Here I collect 16 films with (110) faces together with their electron affinity and surface energy. All values come from my own r2SCAN calculations in the unnamed plane-wave code.

```
crystal       crystal structure    film  electron affinity (eV)  surface energy (J/m²)
PaYO4(110)             I4_1/amd   5.7 Å                   1.475                    1.5
KNaSe(110)         half-Heusler  10.3 Å                   1.539                    0.2
HfNF(110)          half-Heusler  16.3 Å                   1.555                    1.2
MgO(110)              rock salt  19.3 Å                   2.075                    2.5
ScAlN2(110)              P4/mmm   4.3 Å                   2.132                    1.2
SrCaTe2(110)             P4/mmm  12.9 Å                   2.570                    0.3
MgZnTe2(110)              I-42d  20.0 Å                   3.188                    0.3
Na3Bi(110)                Fm-3m  16.1 Å                   3.205                    0.4
Mg2C(110)          antifluorite  11.5 Å                   3.272                    1.5
PbSe(110)             rock salt   8.6 Å                   3.416                    0.3
SiO2(110)                rutile   8.9 Å                   3.621                    1.5
In2SbAs(110)              I-42d   8.9 Å                   3.873                    0.5
GaN(110)            zinc blende  11.1 Å                   3.986                    2.0
BeSnAs2(110)              I-42d   4.0 Å                   4.332                    0.7
InAgSe2(110)              I-42d   8.8 Å                   4.453                    0.4
InHO2(110)               Pmn2_1  13.6 Å                   4.609                    1.1
```

Here electron affinity and surface energy do not follow each other in any obvious way. Splitting the table into the 3 crystals that contain indium and the rest, I find mean values of electron affinity of 4.312 eV and 2.797 eV. The electron affinity ranges from 1.475 eV for PaYO4(110) up to 4.609 eV for InHO2(110). A near match in electron affinity, 1.539 eV for KNaSe(110) and 1.555 eV for HfNF(110), does not carry over to the surface energy, which is 0.2 J/m² and 1.2 J/m².